The density, Fermi velocity, mean nearest-neighbour distance and density of states near the Fermi level in the following table were computed in SIESTA with vdW-DF-C09, for 14 crystals with the Heusler structure.

```json
[
  {"crystal": "TiAlNi2", "density (g/cm³)": 6.37, "mean Fermi velocity (×10⁵ m/s)": 3.121, "mean nearest-neighbour distance (Å)": 2.5337, "DOS within 0.2 eV of the Fermi level (states/eV per atom)": 0.854},
  {"crystal": "MnAlCu2", "density (g/cm³)": 6.97, "mean Fermi velocity (×10⁵ m/s)": 7.346, "mean nearest-neighbour distance (Å)": 2.5283, "DOS within 0.2 eV of the Fermi level (states/eV per atom)": 0.340},
  {"crystal": "MnAlNi2", "density (g/cm³)": 7.05, "mean Fermi velocity (×10⁵ m/s)": 4.185, "mean nearest-neighbour distance (Å)": 2.4794, "DOS within 0.2 eV of the Fermi level (states/eV per atom)": 0.678},
  {"crystal": "MgZnAg2", "density (g/cm³)": 7.79, "mean Fermi velocity (×10⁵ m/s)": 13.752, "mean nearest-neighbour distance (Å)": 2.7651, "DOS within 0.2 eV of the Fermi level (states/eV per atom)": 0.254},
  {"crystal": "TiGaNi2", "density (g/cm³)": 7.84, "mean Fermi velocity (×10⁵ m/s)": 2.891, "mean nearest-neighbour distance (Å)": 2.5284, "DOS within 0.2 eV of the Fermi level (states/eV per atom)": 0.832},
  {"crystal": "TiZnNi2", "density (g/cm³)": 7.87, "mean Fermi velocity (×10⁵ m/s)": 3.581, "mean nearest-neighbour distance (Å)": 2.5097, "DOS within 0.2 eV of the Fermi level (states/eV per atom)": 0.748},
  {"crystal": "MgCdAg2", "density (g/cm³)": 8.11, "mean Fermi velocity (×10⁵ m/s)": 13.931, "mean nearest-neighbour distance (Å)": 2.8612, "DOS within 0.2 eV of the Fermi level (states/eV per atom)": 0.260},
  {"crystal": "TiInNi2", "density (g/cm³)": 8.39, "mean Fermi velocity (×10⁵ m/s)": 2.907, "mean nearest-neighbour distance (Å)": 2.6213, "DOS within 0.2 eV of the Fermi level (states/eV per atom)": 0.865},
  {"crystal": "TiNi2Sn", "density (g/cm³)": 8.47, "mean Fermi velocity (×10⁵ m/s)": 3.096, "mean nearest-neighbour distance (Å)": 2.6246, "DOS within 0.2 eV of the Fermi level (states/eV per atom)": 0.657},
  {"crystal": "InNi2Sn", "density (g/cm³)": 9.46, "mean Fermi velocity (×10⁵ m/s)": 7.941, "mean nearest-neighbour distance (Å)": 2.7142, "DOS within 0.2 eV of the Fermi level (states/eV per atom)": 0.325},
  {"crystal": "LuMnRh2", "density (g/cm³)": 11.45, "mean Fermi velocity (×10⁵ m/s)": 3.095, "mean nearest-neighbour distance (Å)": 2.7380, "DOS within 0.2 eV of the Fermi level (states/eV per atom)": 0.457},
  {"crystal": "YInAu2", "density (g/cm³)": 12.09, "mean Fermi velocity (×10⁵ m/s)": 8.504, "mean nearest-neighbour distance (Å)": 2.9875, "DOS within 0.2 eV of the Fermi level (states/eV per atom)": 0.401},
  {"crystal": "LuInAu2", "density (g/cm³)": 14.28, "mean Fermi velocity (×10⁵ m/s)": 9.012, "mean nearest-neighbour distance (Å)": 2.9557, "DOS within 0.2 eV of the Fermi level (states/eV per atom)": 0.397},
  {"crystal": "Ta2RuRe", "density (g/cm³)": 17.05, "mean Fermi velocity (×10⁵ m/s)": 4.623, "mean nearest-neighbour distance (Å)": 2.7382, "DOS within 0.2 eV of the Fermi level (states/eV per atom)": 0.655}
]
```

The mean nearest-neighbour distance ranges from 2.4794 Å for MnAlNi2 to 2.9875 Å for YInAu2. On the whole, the mean nearest-neighbour distance tends to be larger where the density is higher. Compare TiInNi2 and MgZnAg2: the density is higher for TiInNi2 (8.39 g/cm³, against 7.79 g/cm³), but the mean nearest-neighbour distance is smaller (2.6213 Å, against 2.7651 Å).